**Minimum direct gaps of crystals that contain germanium**

The following table covers 19 crystals that contain germanium and gives their minimum direct gaps as calculated with optB88-vdW in SIESTA. These calculations use structures previously relaxed with PBEsol. The mean atomic mass column reflects the formula of each crystal, not a computed value.

\begin{tabular}{lrrr}
\hline
crystal & structure & minimum direct gap (eV) & mean atomic mass (u) \\
\hline
TiGe2O6 & C2 & 4.2 & 32.1 \\
Si2GeN4 & Pm & 4.0 & 26.4 \\
ZrGeO4 & I4\_1/a & 4.0 & 38.0 \\
Si2GeN4 & P2\_1/m & 3.8 & 26.4 \\
HfGe3O8 & P2 & 2.6 & 43.7 \\
HfSiGeSnO8 & P2 & 2.4 & 43.8 \\
Ge3N4 & P6\_3/m & 2.2 & 39.1 \\
HfTiGe2O8 & Pmm2 & 2.1 & 41.6 \\
CaTi2GeO6 & Fm-3m & 2.0 & 30.4 \\
GeSeS & P1 & 1.9 & 61.2 \\
Ge2SiN4 & R3m & 1.9 & 32.8 \\
HfGeO4 & Cmmm & 1.5 & 52.5 \\
Si2GeSn3N8 & Pm & 1.3 & 42.6 \\
HfSi2GeSn2N8 & Cm & 1.0 & 46.9 \\
Zr2HfGeO8 & P-4m2 & 1.0 & 46.8 \\
GeSnO4 & P-42\_1m & 0.8 & 42.6 \\
Y3GeF5 & P-62m & 0.5 & 48.3 \\
Ge3SnTe4 & Pm & 0.3 & 105.9 \\
Ge3SnS4 & Pm & 0.2 & 58.1 \\
\hline
\end{tabular}

The minimum direct gap ranges from 0.2 eV for Ge3SnS4 up to 4.2 eV for TiGe2O6. Crystals with a larger minimum direct gap mostly have a lower mean atomic mass. One exception is HfGe3O8 compared with Ge2SiN4. Its minimum direct gap is larger (2.6 eV against 1.9 eV), while its mean atomic mass is higher (43.7 u against 32.8 u). Splitting the table, the 6 crystals that contain tin give a mean minimum direct gap of 1.0 eV, the remaining ones 2.4 eV.